The Fermi velocity and mean nearest-neighbour distance of crystals of space group P4/mmm that contain platinum

The table lists the Fermi velocity and mean nearest-neighbour distance of 6 crystals of space group P4/mmm that contain platinum. All values were calculated with LDA in VASP.

| crystal | mean Fermi velocity (×10⁵ m/s) | mean nearest-neighbour distance (Å) |
|---|---|---|
| Al2PtRh | 5.988 | 2.59 |
| TiAl2Pt | 3.651 | 2.67 |
| Pt2WMo | 4.262 | 2.69 |
| AgPt | 5.510 | 2.73 |
| MgNbPt2 | 6.129 | 2.75 |
| ZnCd2Pt | 9.715 | 2.77 |

The mean nearest-neighbour distance ranges from 2.59 Å for Al2PtRh to 2.77 Å for ZnCd2Pt. When the crystals are compared, a larger mean nearest-neighbour distance is usually matched by a higher Fermi velocity. One exception is Pt2WMo compared with Al2PtRh: Pt2WMo has the larger mean nearest-neighbour distance of the two (2.69 Å against 2.59 Å), yet its Fermi velocity is lower (4.262 ×10⁵ m/s against 5.988 ×10⁵ m/s).